Table of mean nearest-neighbour distances for crystals of space group R-3m

For 9 crystals of space group R-3m, we calculated the mean nearest-neighbour distances with PET-OMat-S in UPET, and the results are gathered in the table below. The mean atomic mass is simply worked out from the formula, so it is not a result of the calculations.

| crystal | mean atomic mass (u) | mean nearest-neighbour distance (Å) |
|---|---|---|
| LaGe2BiO6 | 59 | 2.05 |
| MnCo | 57 | 2.44 |
| CsKBr2 | 83 | 3.47 |
| Fe2Co3Ni3 | 58 | 2.40 |
| GeSb2Te2Se2 | 104 | 2.92 |
| PdSn | 113 | 2.82 |
| FeCu | 60 | 2.52 |
| Co2Ni2Cu | 60 | 2.46 |
| NaRhO2 | 39 | 2.17 |

Crystals with a larger mean nearest-neighbour distance mostly have a higher mean atomic mass as well, although this is a tendency rather than a strict rule. Compare MnCo with LaGe2BiO6. Although the mean nearest-neighbour distance of MnCo (2.44 Å) is larger than that of LaGe2BiO6 (2.05 Å), the mean atomic mass of MnCo (57 u) is lower than that of LaGe2BiO6 (59 u). The largest mean nearest-neighbour distance in the table belongs to CsKBr2 (3.47 Å). The smallest mean nearest-neighbour distance belongs to LaGe2BiO6 (2.05 Å).